## Data set on crystals with the zinc-blende structure: band gaps

For 8 crystals with the zinc-blende structure, the band gaps were computed with LDA using GPAW 26.7.0, and the results are collected in the following table. All structures were relaxed beforehand with PBEsol, and these geometries were kept for the present calculations. The mean atomic mass listed for each crystal is fixed by its formula rather than computed.

```
crystal  band gap (eV)  mean atomic mass (u)
HgTe               0.0                   164
InBi               0.0                   162
InSb               0.0                   118
InAs               0.0                    95
InP                0.5                    73
MgSe               2.3                    52
GaP                1.5                    50
BP                 1.3                    21
```

The mean band gap is 0.1 eV among the 4 crystals that contain indium and 1.3 eV among those that do not. The band gaps roughly run against the mean atomic masses, with the smaller band gaps found mostly among the crystals of higher mean atomic mass. A counterexample is MgSe, whose mean atomic mass (52 u) is higher than that of BP (21 u) but whose band gap (2.3 eV) is larger than the value for BP (1.3 eV).